Here we collect 7 crystals that contain indium and their density and Grüneisen parameter. Every value was calculated with PET-OMAD-S, using UPET.

| crystal | density (g/cm³) | Grüneisen parameter at 300 K |
|---|---|---|
| InTlTe2 (I4/mcm) | 7.6 | 1.589 |
| YScInN3 (P3m1) | 6.4 | 1.891 |
| AlGaIn2N4 (P-42m) | 6.1 | 0.681 |
| AgInTe2 (I-42d) | 6.0 | 1.088 |
| CsInSe2 (I4/mcm) | 5.2 | 1.234 |
| InP (P4_2/mnm) | 4.5 | 0.441 |
| Al3InAs4 (Pm) | 4.3 | 0.634 |

InTlTe2 comes out with the highest density, at 7.6 g/cm³, while Al3InAs4 has the lowest density, at 4.3 g/cm³. There is a rough trend that the density is higher where the Grüneisen parameter is larger. CsInSe2 and AlGaIn2N4 go the other way. Although the Grüneisen parameter of CsInSe2 (1.234) is larger than that of AlGaIn2N4 (0.681), the density of CsInSe2 (5.2 g/cm³) is lower than that of AlGaIn2N4 (6.1 g/cm³).